### Elastic constant C11 and Debye temperature computed for a set of crystals that contain hafnium

Each of the 10 crystals that contain hafnium in the table was calculated with PET-OMAD-S in UPET 0.3.1, and the table gives the resulting elastic constant C11 and Debye temperature.

```
crystal	C11 (GPa)	elastic Debye temperature (K)
HfNb3B8 (P6/mmm)	544.87	761.40
Hf2TiC3 (I4/mmm)	447.71	576.23
HfMoN2 (P-3m1)	419.30	543.67
Zr3HfAlN3 (P-6m2)	318.69	518.71
BaSrHf2O6 (P4/mmm)	337.99	481.77
Hf3CN2 (P6_322)	443.14	472.25
HfNi2 (cubic Laves)	258.67	358.81
HfTiGe2 (R-3m)	183.00	313.99
HfMoSi (P3m1)	197.35	258.51
HfZnCu2 (Heusler)	157.66	252.75
```

Of all the entries, HfNb3B8 reaches the highest Debye temperature and HfZnCu2 the lowest, with 761.40 K and 252.75 K respectively. There is a general tendency for a higher elastic constant C11 to go with a higher Debye temperature. The tendency does not hold for Hf3CN2 and Zr3HfAlN3. Although the elastic constant C11 of Hf3CN2 is higher (443.14 GPa compared with 318.69 GPa), its Debye temperature of 472.25 K is lower than the 518.71 K of Zr3HfAlN3.